### Crystals of space group P-4m2 that contain selenium: c-axis lattice thermal conductivity at 300 K, lattice parameter a and density

The table lists the c-axis lattice thermal conductivity at 300 K, lattice parameter a and density of 7 crystals of space group P-4m2 that contain selenium, calculated with PET-MAD-S 1.6 in UPET.

```
crystal   c-axis lattice thermal conductivity at 300 K (W/(m K))  a (Å)  density (g/cm³)
Mg4Te3Se                                                   10.22  4.473             3.65
MgZnSe2                                                    15.61  4.098             4.20
Zn2SeS                                                     19.08  3.911             4.75
Cd2SeS                                                      9.44  4.248             5.16
Zn4Te3Se                                                   13.97  4.243             5.56
Cd4Te3Se                                                    4.01  4.559             5.63
MgHgSe2                                                     1.09  4.321             5.68
```

A higher c-axis lattice thermal conductivity at 300 K is, as a rule, accompanied by a smaller lattice parameter a. Mg4Te3Se departs from this pattern relative to Cd2SeS. Its c-axis lattice thermal conductivity at 300 K is higher, 10.22 W/(m K) against 9.44 W/(m K), while its lattice parameter a is larger, 4.473 Å against 4.248 Å. The c-axis lattice thermal conductivity at 300 K is highest for Zn2SeS (19.08 W/(m K)) and lowest for MgHgSe2 (1.09 W/(m K)). Of the crystals, 3 contain zinc. Their mean c-axis lattice thermal conductivity at 300 K is 16.22 W/(m K), compared with 6.19 W/(m K) for the remainder.